Change in volume per atom and substitution energy across point defects in crystals that contain ruthenium

Computed with PET-OMAD-S (UPET 0.3.1): change in volume per atom and substitution energy for 10 point defects in crystals that contain ruthenium.

```
crystal      crystal structure                      defect  change in volume (%)  substitution energy (eV)
RuO2                  P4_2/mnm  Na-doped, cell of 24 atoms                   2.9                      0.43
Ni2Ir3RuSi3               P3m1  Ag-doped, cell of 36 atoms                   0.9                      1.60
LaRu2P2                 I4/mmm  Sr-doped, cell of 25 atoms                   0.8                      0.57
NiRuGe2                 Pmn2_1  Ir-doped, cell of 32 atoms                   0.3                     -0.02
Pt3Ru2                    R-3m  Ag-doped, cell of 35 atoms                   0.2                      0.34
Ru4AsP                    P4mm  Zn-doped, cell of 24 atoms                  -0.4                      1.28
TiRuGe                  P4/nmm  Si-doped, cell of 24 atoms                  -0.5                     -0.27
Ru                         hcp  Be-doped, cell of 36 atoms                  -0.6                      0.31
BaRu2As2                I4/mmm   P-doped, cell of 25 atoms                  -0.7                     -0.80
Al4CuRu                   R-3m  Si-doped, cell of 24 atoms                  -1.4                     -0.76
```

- The highest substitution energy belongs to Ag-doped Ni2Ir3RuSi3 (1.60 eV) and the lowest to P-doped BaRu2As2 (-0.80 eV).
- A higher substitution energy usually goes with a larger change in volume per atom.
- An exception: Zn-doped Ru4AsP has a higher substitution energy than Na-doped RuO2 (1.28 eV, 0.43 eV), and still its change in volume per atom is smaller (-0.4 %, 2.9 %).

All defects are in the neutral state, with energies referenced to the pure elements as the source and sink of atoms.